### Debye temperature and elastic constant C13 of crystals of space group P3m1

Here we look at 13 crystals of space group P3m1. Their Debye temperature and elastic constant C13, given in the table, come from calculations with SevenNet-0 carried out in SevenNet. Note that the column for the mean atomic mass comes from the formula alone and not from the calculations.

```
crystal      elastic Debye temperature (K)  mean atomic mass (u)  C13 (GPa)
ScAlInN3                               523                 38.13         99
Al2PN                                  482                 24.74         94
YScInN3                                475                 48.45         90
Ta2VCN2                                426                 75.48        173
TiNb2Co8Mo                             339                 66.76        167
CoPdPt                                 298                120.14         77
La2LuY3O9                              276                 57.57         91
Zn3HgO4                                268                 57.59         90
Mg5HgSe2S4                             246                 50.69         34
Ti2CoNi2Si4                            242                 42.71        120
Zn3HgSe2S2                             223                 77.35         36
Mg2HgTe2Se                             162                 97.23         26
LaY                                     96                113.91         27
```

Broadly speaking, the crystals with a higher Debye temperature are also those with a higher elastic constant C13, though the link is a tendency rather than a rule. One exception is YScInN3 compared with Ti2CoNi2Si4. Its Debye temperature of 475 K exceeds the 242 K of Ti2CoNi2Si4, while its elastic constant C13 of 90 GPa is lower than the 120 GPa of Ti2CoNi2Si4. We find another departure from the pattern in ScAlInN3 and Ta2VCN2. With 523 K, the Debye temperature of ScAlInN3 is higher than the 426 K of Ta2VCN2, and yet the elastic constant C13 of ScAlInN3, 99 GPa, is lower than that of Ta2VCN2, 173 GPa. The elastic constant C13 ranges from 26 GPa for Mg2HgTe2Se up to 173 GPa for Ta2VCN2.